# Computed effective electron mass and Debye temperature for crystals that contain lutetium

Calculations with PBE in the unnamed plane-wave code provided the effective electron mass and Debye temperature of the 12 crystals that contain lutetium listed here.

```
crystal            electron mass (mₑ)  elastic Debye temperature (K)
Lu2TaNbO8 (P2)                    3.4                         326.27
LuYTa2O8 (P2)                     2.2                         351.02
LuHS (P4/nmm)                     0.4                         371.93
LuGaIn2O6 (P-6m2)                 0.2                         384.19
LuGaO3 (R3c)                      0.4                         404.94
LuScAlBiO6 (R3)                   1.3                         434.26
Lu2AlGaO6 (R3)                    0.4                         457.09
Lu2ScAlO6 (P-6m2)                 0.9                         478.65
LuAlGa2O6 (R3)                    0.3                         508.12
LuNbGe2O8 (I-4m2)                 2.0                         518.76
LuSc2AlO6 (R3)                    2.0                         562.24
LuYAl2O6 (Imm2)                   0.8                         577.76
```

The Debye temperature does not follow the effective electron mass in any clear way here. The mean Debye temperature is 503.02 K for the 6 crystals that contain aluminium and 392.85 K for all others. Some of these crystals exist only on paper, and calculations of this kind do not show which of them can be made.